# Crystals of space group I-4m2: elastic constant C13, volume per atom, Fermi velocity and elastic constant C12

For 8 crystals of space group I-4m2, the elastic constant C13, volume per atom, Fermi velocity and elastic constant C12 were calculated at the r2SCAN level using the unnamed code. The results are collected in the following table.

| crystal | C13 (GPa) | volume per atom (Å³) | mean Fermi velocity (×10⁵ m/s) | C12 (GPa) |
|---|---|---|---|---|
| AlCu2Pt | 169.70 | 12.99 | 8.3 | 150.09 |
| PdSiGe | 90.40 | 17.05 | 7.6 | 105.04 |
| Cu2AgIr | 161.15 | 13.66 | 2.8 | 204.55 |
| PdPtGe | 154.43 | 16.50 | 10.0 | 169.32 |
| TiGa2Ag | 76.75 | 16.25 | 4.5 | 104.76 |
| AlCuRu2 | 213.18 | 13.13 | 2.7 | 176.27 |
| TiAl2Ag | 80.66 | 16.21 | 4.1 | 94.61 |
| AlCuAg2 | 105.04 | 15.11 | 10.7 | 135.40 |

Reading down the elastic constant C12 column, the highest value is that of Cu2AgIr, 204.55 GPa, and the lowest value is that of TiAl2Ag, 94.61 GPa. As a rule, though not without exception, a crystal with a higher elastic constant C12 also has a higher elastic constant C13.

Compare Cu2AgIr and AlCu2Pt: the elastic constant C12 is 204.55 GPa for Cu2AgIr and 150.09 GPa for AlCu2Pt, so Cu2AgIr has the higher elastic constant C12. Its elastic constant C13, however, is lower: 161.15 GPa against 169.70 GPa. The 4 crystals that contain copper have a mean elastic constant C12 of 166.58 GPa. The others have a mean of 118.43 GPa.